### Calculated density of states near the Fermi level and surface energy of films with (110) faces that contain silicon

The table below lists the density of states near the Fermi level and surface energy of 8 films with (110) faces that contain silicon, as calculated with PBEsol in Quantum ESPRESSO.

```
crystal       crystal structure    film  DOS within 0.2 eV of the Fermi level (states/eV per atom)  surface energy (J/m²)
Ti2ZnSi(110)               Pmmm   6.7 Å                                                       1.17                  1.903
NiPtSi2(110)               P4mm   4.6 Å                                                       0.24                  0.979
Ni2SiGe(110)             Pmc2_1   8.7 Å                                                       0.37                  1.619
HfCoSi(110)        half-Heusler   6.1 Å                                                       0.89                  2.030
ZrTaSi4(110)               F222   4.3 Å                                                       0.64                  2.031
CoRuSi2(110)             P4/mmm   4.1 Å                                                       0.74                  1.673
TiSi(110)             rock salt   7.1 Å                                                       0.91                  2.178
Si2C(110)                  Imma  11.3 Å                                                       0.22                  1.438
```

The density of states near the Fermi level and the surface energy are seen to rise together in most cases, so that crystals with a higher density of states near the Fermi level tend to show a higher surface energy. The trend does not hold for Ti2ZnSi(110) and ZrTaSi4(110): although Ti2ZnSi(110) has the higher density of states near the Fermi level of the two (1.17 states/eV per atom against 0.64 states/eV per atom), its surface energy of 1.903 J/m² is lower than the 2.031 J/m² of ZrTaSi4(110).